## Calculated density of states near the Fermi level, maximum shift of a host atom and outward shift of the neighbours of point defects in crystals that contain hafnium

Below are 12 point defects in crystals that contain hafnium with their density of states near the Fermi level, maximum shift of a host atom and outward shift of the neighbours. All values were calculated with r2SCAN+D3(BJ) using the unnamed code.

| crystal | crystal structure | defect | DOS within 0.4 eV of the Fermi level (states/eV per atom) | max. shift of a host atom (Å) | mean outward shift of neighbours (Å) |
|---|---|---|---|---|---|
| Hf2TeSe2S | Pm | S-on-Te antisite, cell of 24 atoms | 0.03 | 0.06 | −0.06 |
| Hf2Te3S | C2/m | Hf-on-Te antisite (site 2 of 3), cell of 36 atoms | 0.32 | 0.35 | 0.03 |
| Hf3TaSe6S2 | P2/m | Se-on-S antisite, cell of 36 atoms | 0.29 | 0.03 | 0.03 |
| Hf5Te3Se7 | P3m1 | Te vacancy (site 3 of 3), cell of 44 atoms | 0.29 | 0.34 | 0.29 |
| ZrHfTe2Se2 | P3m1 | Hf vacancy, cell of 23 atoms | 0.20 | 0.46 | 0.13 |
| ZrHfTe2S2 | P3m1 | Hf-on-Zr antisite, cell of 24 atoms | 0.12 | 0.04 | −0.03 |
| HfNb2SnS8 | P3m1 | S vacancy (site 2 of 8), cell of 47 atoms | 0.41 | 0.03 | 0.00 |
| Hf3CN2 | I4/mmm | N-on-C antisite, cell of 30 atoms | 0.23 | 0.02 | 0.01 |
| CaMgHf2P4 | P4/mmm | Ca-on-Hf antisite, cell of 64 atoms | 0.25 | 0.20 | 0.13 |
| HfPtTe2Se2 | P3m1 | Hf vacancy, cell of 23 atoms | 0.30 | 0.37 | 0.10 |
| HfTaTeSe3 | Pm | Te-on-Se antisite (site 4 of 6), cell of 24 atoms | 0.40 | 0.07 | 0.06 |
| Zr2HfNbTe8 | C2/m | Te vacancy (site 2 of 4), cell of 23 atoms | 0.39 | 0.56 | 0.41 |

The outward shift of the neighbours ranges from −0.06 Å for the S-on-Te antisite in Hf2TeSe2S up to 0.41 Å for the Te vacancy in Zr2HfNbTe8. There is a general tendency here: the outward shift of the neighbours is mostly larger where the maximum shift of a host atom is larger. Not every pair fits. The maximum shift of a host atom of the S-on-Te antisite in Hf2TeSe2S is larger than that of the N-on-C antisite in Hf3CN2 (0.06 Å against 0.02 Å), and still the outward shift of the neighbours of the S-on-Te antisite in Hf2TeSe2S is smaller (−0.06 Å against 0.01 Å). For the 5 crystals that contain sulfur, the mean outward shift of the neighbours comes to −0.01 Å. The remaining crystals average 0.16 Å.